Calculated density and volume per atom of crystals of two elements

The table below holds the density and volume per atom of 6 crystals of two elements. All values were calculated with SCAN0 in VASP.

| crystal | structure | density (g/cm³) | volume per atom (Å³) |
|---|---|---|---|
| GaN | P4_2/mnm | 5.9 | 11.7 |
| SiSn | zinc blende | 4.6 | 26.6 |
| BP | zinc blende | 3.0 | 11.4 |
| AlN | P4_2/mnm | 3.2 | 10.6 |
| MgS | P6_3mc | 2.1 | 22.3 |
| MgS | NiAs type | 2.7 | 17.4 |

The volume per atom does not follow the density in any clear way here. Dividing the mean atomic mass (in u) by the volume per atom (in Å³) and multiplying by 1.6605 yields the density in g/cm³. Of the crystals listed, GaN has the highest density, at 5.9 g/cm³, and MgS (P6_3mc) the lowest density, at 2.1 g/cm³.